This memo covers 16 crystals of space group R3m. Their formation energies were calculated with Quantum ESPRESSO 7.5 using rev-vdW-DF2, and the results are tabulated below. Mean atomic masses are taken from the formulae rather than from the calculations.

| crystal | mean atomic mass (u) | formation energy (eV/atom) |
|---|---|---|
| GePbCS | 81 | 0.41 |
| Ga2PF | 47 | -0.98 |
| Ge2SnSb2S6 | 64 | -0.34 |
| AlGaSbN | 58 | -0.14 |
| BiSbSe3 | 114 | -0.32 |
| HfSi4Ge2C3 | 47 | 0.04 |
| ScGe2BiSe5 | 88 | -0.67 |
| Ga2Ge3Te6 | 102 | -0.14 |
| InB4As5 | 53 | 0.10 |
| AuBiHN | 105 | 0.64 |
| InB4Sb5 | 77 | 0.39 |
| Al2TeSe2 | 68 | -0.63 |
| Si6GeC7 | 23 | 0.63 |
| Si3Ge2C5 | 29 | 0.46 |
| GaSe | 74 | -0.56 |
| GePbP2 | 85 | 0.14 |

AuBiHN shows the highest formation energy in the table, at 0.64 eV/atom, whilst Ga2PF shows the lowest, at -0.98 eV/atom. The mean atomic mass and the formation energy do not appear to be related in any consistent way here. Splitting the table, the 4 crystals that contain selenium give a mean formation energy of -0.55 eV/atom and the others 0.10 eV/atom.